Crystals of space group Immm: formation energy, volume per atom and transverse speed of sound

For 10 crystals of space group Immm, the formation energy, volume per atom and transverse speed of sound were calculated with PET-OMAD-S using UPET, and the results are collected in the table below.

\begin{tabular}{lrrr}
\hline
crystal & formation energy (eV/atom) & volume per atom (Å³) & transverse speed of sound (km/s) \\
\hline
LaY2Se3 & -1.853 & 24.4 & 2.0 \\
ZrTa2C3 & -0.822 & 11.4 & 3.6 \\
Al8RuOs3 & -0.546 & 13.8 & 3.6 \\
HfTa2C3 & -0.838 & 11.3 & 3.4 \\
Hf2Ti5N7 & -1.933 & 9.9 & 4.2 \\
Zr2TiN3 & -1.921 & 11.0 & 4.4 \\
Mg4AlInB12 & 0.011 & 9.6 & 4.8 \\
Ti2SiGe & -0.575 & 14.8 & 2.8 \\
TiTa2C3 & -0.836 & 10.6 & 3.8 \\
Ta2GeC & -0.166 & 14.6 & 2.5 \\
\hline
\end{tabular}

The transverse speed of sound ranges from 2.0 km/s for LaY2Se3 to 4.8 km/s for Mg4AlInB12. On the whole, the transverse speed of sound is lower where the volume per atom is larger. Al8RuOs3 and HfTa2C3 go against this tendency. The volume per atom is larger for Al8RuOs3 (13.8 Å³) than for HfTa2C3 (11.3 Å³), whereas the transverse speed of sound of Al8RuOs3, 3.6 km/s, is higher than that of HfTa2C3, 3.4 km/s. The transverse speed of sound decreases steadily along the series TiTa2C3 3.8 km/s, ZrTa2C3 3.6 km/s, HfTa2C3 3.4 km/s, in which a single element is replaced by the next one down its group.